Values: lattice parameter c and Fermi velocity of 6 crystals of space group P4mm that contain germanium, obtained from PBE calculations run in SIESTA 5.4.2.

| crystal | c (Å) | mean Fermi velocity (×10⁵ m/s) |
|---|---|---|
| Pd2SiGe | 5.19 | 7.20 |
| NiPtSiGe | 5.07 | 5.97 |
| NiIrSiGe | 5.08 | 4.72 |
| NiPdSiGe | 5.08 | 6.36 |
| Pt2SiGe | 5.09 | 7.79 |
| CoNiSiGe | 4.86 | 3.23 |

- The Fermi velocity ranges from 3.23 ×10⁵ m/s for CoNiSiGe to 7.79 ×10⁵ m/s for Pt2SiGe.
- Where the Fermi velocity is higher, the lattice parameter c tends to be larger too.
- Compare NiPtSiGe and NiIrSiGe: the Fermi velocity is 5.97 ×10⁵ m/s against 4.72 ×10⁵ m/s, so higher for NiPtSiGe, but the lattice parameter c of NiPtSiGe, 5.07 Å, is smaller than the 5.08 Å of NiIrSiGe.

Some of these crystals exist only on paper, and calculations like these do not show which of them can be made.